### The effective hole mass and band gap of crystals that contain silicon

Calculated values of the effective hole mass and band gap are given below for 6 crystals that contain silicon. They were obtained with GLLB-SC, using GPAW 26.7.0. Prior to these calculations, the structures had been relaxed with r2SCAN+D3(BJ).

| crystal | hole mass (mₑ) | band gap (eV) |
|---|---|---|
| SiSe2 (Ibam) | 1.4 | 3.3 |
| SiGe3S8 (I-42m) | 1.8 | 2.3 |
| SiGeS4 (I4_1/a) | 1.0 | 2.2 |
| SiP2 (Pbam) | 0.8 | 1.9 |
| SiPCl (Cc) | 0.5 | 1.6 |
| SiSn3Se4S4 (P-3m1) | 0.5 | 1.1 |

In general, a larger effective hole mass is accompanied by a larger band gap, although the relation is not strict. An exception is provided by SiGe3S8 and SiSe2. The effective hole mass is larger for SiGe3S8, at 1.8 mₑ compared with 1.4 mₑ, yet the band gap of SiGe3S8 is smaller, at 2.3 eV compared with 3.3 eV.